Results for sodium interstitials: maximum shift of a host atom and defect formation energy

The following values of maximum shift of a host atom and defect formation energy were obtained from MACE-MPA-0 calculations in MACE 0.3.16 for 7 sodium interstitials.

| crystal | crystal structure | defect | max. shift of a host atom (Å) | defect formation energy (eV) |
|---|---|---|---|---|
| Na2S | Pnma | Na interstitial, cell of 25 atoms | 0.63 | 2.701 |
| Na2Te | antifluorite | Na interstitial, cell of 25 atoms | 0.14 | 1.472 |
| NaS | P-62m | Na interstitial, cell of 37 atoms | 0.36 | 1.307 |
| Na2PtC2 | P-3m1 | Na interstitial, cell of 31 atoms | 0.39 | 0.134 |
| Na2PdC2 | P-3m1 | Na interstitial, cell of 31 atoms | 0.43 | 0.078 |
| NaLaNi4Si2 | P-6m2 | Na interstitial, cell of 33 atoms | 0.49 | -0.141 |
| NaLiNb2O6 | R3 | Na interstitial, cell of 41 atoms | 0.49 | -0.367 |

The largest maximum shift of a host atom in the table belongs to the Na interstitial in Na2S, at 0.63 Å, and the smallest to the Na interstitial in Na2Te, at 0.14 Å. Knowing the maximum shift of a host atom of a crystal in this table gives no clear indication of its defect formation energy. The energies listed are those of neutral defects, with the pure elements as the reservoir for exchanged atoms.